The table lists band gap and ionisation energy for 6 films with (001) faces, calculated with PBE in GPAW 26.7.0.

```
crystal    crystal structure             film  band gap (eV)  ionisation energy (eV)
SiO2(001)             rutile            5.4 Å          4.051                    7.89
HfO2(001)             P2_1/c            5.2 Å          4.310                    7.08
TiO2(001)               C2/m           19.0 Å          2.502                    6.91
TlI(001)           rock salt            7.1 Å          2.811                    5.23
Si(001)              diamond  9.5 Å, H-capped          1.322                    5.11
OsS2(001)               Pa-3            5.7 Å          0.523                    4.93
```

Crystals whose ionisation energy is higher tend to have a larger band gap as well. This does not hold for SiO2(001) and HfO2(001). Although SiO2(001) has the higher ionisation energy (7.89 eV against 7.08 eV), its band gap of 4.051 eV is smaller than the 4.310 eV of HfO2(001). Averaged over the 3 crystals that contain oxygen, the band gap is 3.621 eV. For the rest it is 1.552 eV.